The values below are Debye temperature, density, Poisson's ratio and formation energy of 19 crystals of three elements, computed with PET-OMat-S as implemented in UPET.

```
crystal       structure  elastic Debye temperature (K)  density (g/cm³)  Poisson's ratio  formation energy (eV/atom)
NbW2Mo             Pmmm                          353.9             14.0           0.3228                      −0.062
HfCoNi            P-4m2                          341.1             12.1           0.3142                      −0.425
Ta2VMo3          P4/mmm                          275.2             12.0           0.3912                      −0.131
Fe2NiPt            Cmmm                          403.4             11.9           0.2736                      −0.139
ZrCuPb2          P4/nmm                          134.1             10.7           0.4182                      −0.025
InAuSn     half-Heusler                          143.9              9.3           0.3662                      −0.189
IrRu3Si4             Pm                          477.0              9.2           0.2872                      −0.607
Mn2FeNi5           Pmmm                          430.5              8.4           0.2755                      −0.078
AlCo3Cu            P2/m                          442.3              7.6           0.3061                       0.023
GdYAs2             R-3m                          292.6              6.5           0.2396                      −1.550
CoSiGe     half-Heusler                          404.6              6.3           0.3365                      −0.255
Al5Co3Rh2         P-6m2                          323.2              6.1           0.3598                       0.012
Al5RhMo2         P4/mmm                          451.0              5.9           0.3119                      −0.255
Zr2SiC3              Cm                          586.4              5.5           0.2704                       0.215
Al2GaTe3           C2/m                          239.6              5.5           0.2695                      −0.236
In8As5P3           Amm2                          254.6              5.1           0.2714                      −0.228
YSc4N5             I4/m                          789.3              4.6           0.1938                      −1.894
GaIn4P5            Imm2                          308.5              4.5           0.2677                      −0.260
Al2SbP             Pmm2                          361.0              3.4           0.2607                      −0.331
```

The density ranges from 3.4 g/cm³ for Al2SbP to 14.0 g/cm³ for NbW2Mo. Where the density is higher, the Poisson's ratio is usually higher too. The tendency does not hold for Fe2NiPt and Al5Co3Rh2. With 11.9 g/cm³ against 6.1 g/cm³, Fe2NiPt leads in density, while its Poisson's ratio of 0.2736 is lower than the 0.3598 of Al5Co3Rh2. Almost the same density (12.0 g/cm³ for Ta2VMo3, 11.9 g/cm³ for Fe2NiPt) goes with a clearly different Poisson's ratio (0.3912 against 0.2736). The mean density is 4.3 g/cm³ among the 3 crystals that contain phosphorus and 8.5 g/cm³ among the others.